Crystals of two elements, with calculated mean nearest-neighbour distance and density

For 15 crystals of two elements we calculated the mean nearest-neighbour distance and density with MS2, using VASP 6.6.1, and collected the results in the table below. Unlike the other columns, the mean atomic mass does not come from the calculations but from the formula of each crystal.

```
crystal            mean atomic mass (u)  mean nearest-neighbour distance (Å)  density (g/cm³)
HfV (WC type)                    114.72                               2.8139            10.45
CsBr (CsCl type)                 106.41                               3.7486             4.36
Ru11Mo (Pmm2)                    100.64                               2.6233            12.48
SiSn3 (P-4m2)                     96.05                               2.6794             5.19
Ge5Sn3 (Pm)                       89.91                               2.5602             5.46
YAs (rock salt)                   81.91                               2.9013             5.57
LaN (rock salt)                   76.46                               2.6371             6.92
SiGe4 (I-4m2)                     63.72                               2.4343             4.74
VMn (CsCl type)                   52.94                               2.4723             7.56
ZrC (zinc blende)                 51.62                               2.1973             5.25
NbH2 (fluorite)                   31.64                               1.9621             6.78
TiC (zinc blende)                 29.94                               2.0434             3.78
BP (wurtzite)                     20.89                               1.9528             3.00
B6As (R-3m)                       19.97                               1.7784             3.62
BeO (zinc blende)                 12.51                               1.6414             3.05
```

Across the table, a higher mean atomic mass tends to go with a larger mean nearest-neighbour distance. Compare Ru11Mo with YAs. Although Ru11Mo has the higher mean atomic mass (100.64 u, against 81.91 u), its mean nearest-neighbour distance of 2.6233 Å is smaller than the 2.9013 Å of YAs.

Likewise, the mean atomic mass of Ge5Sn3 (89.91 u) is higher than the mean atomic mass of LaN (76.46 u), whereas the mean nearest-neighbour distance of Ge5Sn3 (2.5602 Å) is smaller than that of LaN (2.6371 Å). Of the crystals listed, CsBr has the largest mean nearest-neighbour distance (3.7486 Å) and BeO the smallest (1.6414 Å).